**Density and band gap for a set of crystals that contain phosphorus**

Calculations with GAM in VASP gave the density and band gap of the 10 crystals that contain phosphorus in this table. The mean atomic mass is not a calculated result. It follows from the formula.

| crystal | mean atomic mass (u) | density (g/cm³) | band gap (eV) |
|---|---|---|---|
| Mg3PN (Pm-3m) | 23.6 | 2.676 | 1.4 |
| Al2PN (P4/mmm) | 24.7 | 3.373 | 0.0 |
| MgSiP2 (I-42d) | 28.6 | 2.297 | 1.8 |
| Ga2PN (P4/mmm) | 46.1 | 5.540 | 0.0 |
| Al6Sb2AsP3 (P3m1) | 47.8 | 3.281 | 0.6 |
| Ga6Sb2AsP3 (P3m1) | 69.1 | 4.617 | 0.0 |
| GaIn6P7 (R3) | 69.7 | 4.545 | 1.1 |
| Cd2GeSnAsP3 (P1) | 73.0 | 4.703 | 0.5 |
| In6Sb2AsP3 (P3m1) | 91.7 | 4.920 | 0.0 |
| Sr2Au2AsP (P-6m2) | 112.5 | 7.361 | 0.0 |

A near-equal density (4.617 g/cm³ against 4.545 g/cm³) does not give Ga6Sb2AsP3 and GaIn6P7 a similar band gap. It is 0.0 eV for Ga6Sb2AsP3 and 1.1 eV for GaIn6P7. Where the density is higher, the band gap tends to be smaller. Compare Cd2GeSnAsP3 and Al2PN: Cd2GeSnAsP3 has the higher density (4.703 g/cm³, 3.373 g/cm³), but the larger band gap (0.5 eV, 0.0 eV). Split the table: 5 crystals contain arsenic, with a mean band gap of 0.2 eV. The others average 0.9 eV.